Computed values for films that contain yttrium: ionisation energy, electron affinity and band gap

Calculations with PBE in CP2K give the ionisation energy, electron affinity and band gap for each of the 14 films that contain yttrium in the table. Before these calculations, the structures had been relaxed with PBEsol.

```
crystal          crystal structure                    film  ionisation energy (eV)  electron affinity (eV)  band gap (eV)
LaYO3(11-20)                  P3m1                   5.7 Å                   3.783                    1.24           2.54
La3YO6(11-20)                 P3m1                   3.8 Å                   4.090                    1.31           2.78
LaY3O6(010)                     Cm                   5.5 Å                   3.841                    1.36           2.48
LiYO2(010)                  P2_1/c                   9.1 Å                   4.605                    1.57           3.04
YAl2N3(110)                 Cmc2_1                   5.0 Å                   3.399                    1.62           1.78
YAlN2(11-20)                  P3m1                   3.5 Å                   3.646                    1.77           1.87
Y2Si2O7(110)                  C2/m                  16.1 Å                   6.328                    1.98           4.35
KY2AgO4(010)                  C2/m                   5.1 Å                   3.235                    2.02           1.21
Y4SeC2S(11-20)                   –   7 Å, S at the surface                   3.152                    2.36           0.79
Y2ScInN4(11-20)               R-3m                   6.7 Å                   3.543                    2.49           1.05
Y4TeSeC2(11-20)                  –  7 Å, Te at the surface                   3.640                    2.94           0.70
YScAl2N4(11-20)               R-3m                   4.7 Å                   3.498                    3.06           0.44
YSc4N5(100)                   C2/m                  18.6 Å                   3.841                    3.58           0.26
YSc4AlN6(110)                    –  9 Å, Al at the surface                   4.062                    3.79           0.27
```

The largest band gap belongs to Y2Si2O7(110), at 4.35 eV. The smallest band gap belongs to YSc4N5(100), at 0.26 eV. Crystals with a larger electron affinity tend to have a smaller band gap, though not without exception. The trend does not hold for Y2Si2O7(110) and LaY3O6(010). Although Y2Si2O7(110) has the larger electron affinity, 1.98 eV compared with 1.36 eV, its band gap of 4.35 eV is larger than that of LaY3O6(010), 2.48 eV.